## Computed values of degree of spin polarisation near the Fermi level and density of states near the Fermi level for crystals of four elements

The table lists the degree of spin polarisation near the Fermi level and density of states near the Fermi level of 14 crystals of four elements, calculated with PBEsol in CP2K 2026.2. Only the mean atomic mass comes from the formula. It is not an outcome of the calculations.

| crystal | structure | degree of spin polarisation (%) | mean atomic mass (u) | DOS within 0.2 eV of the Fermi level (states/eV per atom) |
|---|---|---|---|---|
| Ti3CrCN3 | Cm | 53.64 | 31 | 0.26 |
| Ti2MnCN2 | P3m1 | 3.67 | 32 | 0.53 |
| Mn4AlGaB4 | Cmmm | 31.13 | 36 | 0.54 |
| SrCaRu2O6 | Imm2 | 26.35 | 43 | 0.52 |
| BaFe2SnO6 | P4/mmm | 9.91 | 46 | 0.36 |
| CrMo2CN2 | Imm2 | 30.61 | 47 | 0.52 |
| Cr2GaAuO4 | C2/m | 21.29 | 54 | 0.19 |
| MnFe2Ni2Pd | Cm | 44.85 | 65 | 0.69 |
| Fe6CoNi2Pt | P4mm | 51.53 | 71 | 0.80 |
| CrW2CN2 | Imm2 | 34.96 | 77 | 0.45 |
| HfRuPb2O6 | P4/mmm | 6.75 | 79 | 0.37 |
| MnAl2ReSn2 | P-4m2 | 31.44 | 89 | 0.33 |
| CoNi2Ir3Si3 | I-4m2 | 28.31 | 93 | 1.04 |
| MnFeNi3Ir3 | P-4m2 | 13.94 | 108 | 1.03 |

The highest degree of spin polarisation near the Fermi level in the table belongs to Ti3CrCN3, the lowest degree of spin polarisation near the Fermi level to Ti2MnCN2. Knowing the mean atomic mass of a crystal here says little about its degree of spin polarisation near the Fermi level. Taking the 4 crystals that contain oxygen as a group, their mean degree of spin polarisation near the Fermi level is 16.07 %, against 32.41 % for all others.